Below, density of states near the Fermi level and work function for 18 films that contain silicon. All of it was calculated in GPAW at the RPBE level. We used structures already relaxed with PBE and did not relax them again.

```
crystal	crystal structure	film	DOS within 0.2 eV of the Fermi level (states/eV per atom)	work function (eV)
HfSi(100)	NiAs type	9.4 Å	0.488	4.2
Pt2SiGe(010)	P2_1/m	5.5 Å	0.472	4.7
TiCoSi(100)	Pnma	12.2 Å	0.932	4.7
Hf4PtSi3(10-10)	–	13 Å, Pt at the surface	0.521	4.0
WMoSi2As2(100)	–	8 Å, As at the surface	0.745	4.7
TiSi(100)	Pnma	16.3 Å	0.510	2.8
Ta2Si(101)	I4/mcm	9.8 Å	0.827	3.9
HfSiTe(100)	P4/nmm	9.1 Å	0.547	4.0
Si2Ge3Sn6Pb(100)	C2	6.6 Å	0.405	4.4
NiPtSi2(100)	Pmn2_1	7.0 Å	0.439	4.7
TaSiC2(11-20)	P6_3mc	6.4 Å	0.248	3.8
WMoSi2Ge2(100)	–	8 Å, Ge at the surface	0.585	4.3
GaMoSi(0001)	P3_212	8.8 Å	0.660	4.0
TiTaSi3Ge(100)	C2	8.5 Å	0.526	4.1
Al2WMoSi2(100)	–	8 Å, Al at the surface	0.768	3.2
WMoSi4(100)	–	8 Å, Si at the surface	0.543	4.4
Si3C(11-20)	R3m	6.8 Å	0.256	4.7
NbSi2(0001)	P6_222	8.8 Å	0.787	3.9
```

The highest density of states near the Fermi level belongs to TiCoSi(100), at 0.932 states/eV per atom, and the lowest density of states near the Fermi level to TaSiC2(11-20), at 0.248 states/eV per atom. Plot density of states near the Fermi level against work function for this set and you get a scatter without an obvious trend.